### Crystals that contain zinc: calculated minimum direct gaps

I calculated minimum direct gaps for 10 crystals that contain zinc with WC, using FLEUR. The results are collected in the table below. Before these calculations, I had relaxed the crystal structures with r2SCAN. I did not calculate the mean atomic mass. It is taken from the formula of each crystal.

| crystal | mean atomic mass (u) | minimum direct gap (eV) |
|---|---|---|
| BaZnAsF (P4/nmm) | 74 | 0.20 |
| SrZn2As2 (P-3m1) | 74 | 0.25 |
| ZnCuAgGeS4 (I-4) | 55 | 0.32 |
| SrZn2P2 (P-3m1) | 56 | 0.81 |
| ZnCd2S3 (I-4m2) | 64 | 1.13 |
| MgZn3O4 (P-4m2) | 36 | 1.15 |
| TiZnN2 (P3m1) | 35 | 1.35 |
| ZnMoN2 (P6_3/mmc) | 47 | 1.52 |
| MgZnO2 (P-4m2) | 30 | 1.90 |
| Mg3ZnO4 (P-43m) | 25 | 2.70 |

The largest value of minimum direct gap in this set, 2.70 eV, is that of Mg3ZnO4. The smallest, 0.20 eV, is that of BaZnAsF. Crystals with a higher mean atomic mass mostly have a smaller minimum direct gap. An exception is ZnCd2S3: its mean atomic mass (64 u) is higher than that of ZnCuAgGeS4 (55 u), yet its minimum direct gap (1.13 eV) is larger than that of ZnCuAgGeS4 (0.32 eV). Among the entries, 3 crystals contain oxygen. Their mean minimum direct gap comes to 1.92 eV, while the remaining crystals give 0.80 eV.